**Formation energy, band gap and mean nearest-neighbour distance, calculated for crystals that contain zinc**

For 14 crystals that contain zinc, formation energy, band gap and mean nearest-neighbour distance were calculated with PBEsol in CP2K, and the table gives the results. The mean atomic masses are fixed by the formulas and were not calculated.

```
crystal	structure	formation energy (eV/atom)	band gap (eV)	mean atomic mass (u)	mean nearest-neighbour distance (Å)
HfZnO3	R3c	-2.755	3.5	58.4	2.000
MgZn3F8	Immm	-2.572	3.8	31.0	2.014
ZnSnN2	P3m1	0.102	0.0	53.0	2.059
ZnCdSn2O6	R3	-1.411	0.8	51.1	2.082
Mg3ZnO4	P4/mmm	-2.405	2.3	25.3	2.121
Zn2PHSe5	P-1	-0.215	1.4	62.0	2.125
ZnIn2S4	Ama2	-0.677	1.2	60.5	2.399
ZnCd2SeS2	Imm2	-0.668	0.9	72.2	2.418
Zn5Te2Se2S	R3m	-0.530	0.2	77.2	2.455
Zn3Hg3TeSe3S2	P31m	-0.382	0.0	102.2	2.466
MnZn	CsCl type	0.054	0.0	60.2	2.569
ZnCdSe2	R-3m	-0.403	0.0	83.9	2.702
Zr4ZnPt	C2/m	-0.475	0.0	104.2	2.867
ZnPb3Se4	R-3m	-0.482	0.0	125.4	2.946
```

- Mean nearest-neighbour distance ranges from 2.000 Å for HfZnO3 to 2.946 Å for ZnPb3Se4.
- Mean atomic mass and mean nearest-neighbour distance tend to rise together in this table.
- An exception is HfZnO3. Its mean atomic mass, 58.4 u, is higher than that of Mg3ZnO4, 25.3 u, but its mean nearest-neighbour distance, 2.000 Å, is smaller than the 2.121 Å of Mg3ZnO4.
- The tendency likewise fails for ZnCd2SeS2 against MnZn: a higher mean atomic mass (72.2 u against 60.2 u) goes with a smaller mean nearest-neighbour distance (2.418 Å against 2.569 Å).